Table of change in volume per atom and distance to the site's neighbours for point defects in crystals that contain arsenic

Calculated here with PET-MAD-S 1.6 in UPET 0.3.1: change in volume per atom and distance to the site's neighbours of 11 point defects in crystals that contain arsenic, one row per crystal.

```
crystal	crystal structure	defect	change in volume (%)	mean distance to neighbours (Å)
Ga3BiAs2	Cm	12.5% Ge	-0.30	2.4237
InAs	I-4m2	25% S, −1% biaxial strain in the (001) plane	0.36	2.6511
AlGa2As3	I-4m2	Ge-doped, cell of 30 atoms	0.29	2.4615
NbAs	I4_1md	Ta-doped, cell of 36 atoms	-0.05	2.6238
Ga4SbAs3	R3m	Te-doped, cell of 32 atoms	2.25	2.7124
Cu3AsS4	I-42m	Sn-doped, cell of 32 atoms	1.42	2.4141
GaInAs2	P-4m2	Ge-doped, cell of 32 atoms	-0.88	2.4800
GaAlAs2	P3m1	Ge-doped, −0.8% biaxial strain in the (0001) plane, cell of 36 atoms	0.06	2.4562
In3SbAs2	Cm	Cd-doped, cell of 24 atoms	-0.48	2.6574
AlIn4As5	R3m	25% Cd	-0.79	2.6251
CdSiAs2	I-42d	Cu-doped, cell of 32 atoms	-1.96	2.4297
```

Knowing the distance to the site's neighbours of a crystal here says little about its change in volume per atom.